Here are 6 crystals of space group Cmmm that contain germanium with their band gaps. These values come from PW91 calculations run in FLEUR. Before these calculations, the structures had been relaxed with a different method, PBEsol. The mean atomic mass is listed for reference. It is fixed by the composition, not computed.

```
crystal  band gap (eV)  mean atomic mass (u)
TiGeO4             1.3                 30.75
ZrGeO4             1.4                 37.98
SiGeO4             3.1                 27.45
TiVGe2             0.0                 61.02
TiTaGe2            0.0                 93.52
TiNbGe2            0.0                 71.51
```

As a rough rule, crystals with a larger band gap here tend to have a lower mean atomic mass, though not in every case. For ZrGeO4 and TiGeO4, the band gap is 1.4 eV and 1.3 eV, and the mean atomic mass is 37.98 u and 30.75 u. Here the crystal with the larger band gap has the higher mean atomic mass, against the tendency. The 3 crystals that contain oxygen have a mean band gap of 1.9 eV, and the rest have a mean of 0.0 eV.